Calculated maximum gap near the Fermi level and defect formation energy of point defects in crystals that contain sulfur

Calculated with r2SCAN in GPAW, the maximum gap near the Fermi level and defect formation energy of 12 point defects in crystals that contain sulfur are set out below.

```
crystal     crystal structure                                               defect  max. gap near the Fermi level (eV)  defect formation energy (eV)
FeS2                     Pnnm                          S vacancy, cell of 23 atoms                                0.32                          2.42
Sn3TeSeS                 P3m1  Sn vacancy (next to 3 S and 3 Se), cell of 23 atoms                                0.37                          0.40
MgSn2Se2S               P-3m1                          S vacancy, cell of 23 atoms                                0.45                          2.22
Pb2TeS                   R-3m                         Te vacancy, cell of 27 atoms                                0.51                          2.43
HfSnS4                   Imma                  Hf-on-Sn antisite, cell of 24 atoms                                0.52                         -4.12
Pb6SeS5                  P2/m     Se-on-S antisite (site 3 of 3), cell of 24 atoms                                0.59                          0.03
Cd4TeSeS2                  Pm                  Cd-on-Te antisite, cell of 32 atoms                                0.73                          2.80
ZrHf2Te2S4                  –                  Hf vacancy, sheet, cell of 35 atoms                                0.96                          6.67
Zn4Te2SeS                P3m1           Te vacancy (site 2 of 2), cell of 31 atoms                                1.18                          3.19
Ga2HgS4                   I-4                     H interstitial, cell of 36 atoms                                2.12                          1.67
Sr4Se3S                 Pm-3m                          S vacancy, cell of 31 atoms                                2.34                          5.33
Mg2BeSeS2                P3m1                  Mg-on-Be antisite, cell of 24 atoms                                3.11                         -1.56
```

In this table the maximum gap near the Fermi level and the defect formation energy show no clear relation.